Calculations with HSE06 in the unnamed code were carried out for 16 films that contain silicon, and the resulting density of states near the Fermi level and work function are collected below. Relaxation of the structures had been carried out beforehand with PBEsol.

| crystal | crystal structure | film | DOS within 0.2 eV of the Fermi level (states/eV per atom) | work function (eV) |
|---|---|---|---|---|
| MnAl2Si(10-10) | P6_3/mmc | 3.4 Å | 0.270 | 3.369 |
| ZrHf3Ta2Si4(100) | – | 14 Å, Zr at the surface | 0.528 | 3.736 |
| Hf3Si2(101) | – | 8 Å, Hf at the surface | 0.538 | 3.749 |
| Ta18Al19Si2(10-11) | – | 13 Å, Si at the surface | 0.440 | 3.915 |
| Ca5Co6Ni4Si10(100) | – | 10 Å, Ni at the surface | 0.308 | 3.923 |
| CaCo2Si2(100) | I4/mmm | 5.8 Å | 0.489 | 3.965 |
| Hf2TaSi2(100) | – | 14 Å, Hf at the surface | 0.492 | 3.974 |
| Ca5Co6Pd4Si10(100) | – | 10 Å, Pd at the surface | 0.349 | 3.976 |
| Ti7Ru14Si5Pb2(110) | – | 15 Å, Pb at the surface | 0.248 | 4.176 |
| YCu2Si2(100) | – | 8 Å, Cu at the surface | 0.301 | 4.187 |
| TiRu2Si(110) | – | 15 Å, Si at the surface | 0.197 | 4.239 |
| Ca5Zn4Co6Si10(100) | – | 10 Å, Zn at the surface | 0.379 | 4.298 |
| YCuAuSi2(100) | – | 8 Å, Au at the surface | 0.339 | 4.355 |
| Hf5Si2Ge3Te5(100) | – | 10 Å, Si at the surface | 0.233 | 4.520 |
| Fe5Os2Si7(110) | – | 14 Å, Os at the surface | 0.175 | 4.898 |
| FeSi(110) | – | 14 Å, Fe at the surface | 0.202 | 4.968 |

The work function and the density of states near the Fermi level tend to move in opposite directions, a larger work function usually being accompanied by a lower density of states near the Fermi level. One departure from this is found for Hf2TaSi2(100) compared with MnAl2Si(10-10). The work function is larger for Hf2TaSi2(100) (3.974 eV against 3.369 eV), but the density of states near the Fermi level is higher (0.492 states/eV per atom against 0.270 states/eV per atom). For Ca5Co6Ni4Si10(100) (3.923 eV) and Hf2TaSi2(100) (3.974 eV), the work function is nearly the same, whereas the density of states near the Fermi level is 0.308 states/eV per atom for the former and 0.492 states/eV per atom for the latter.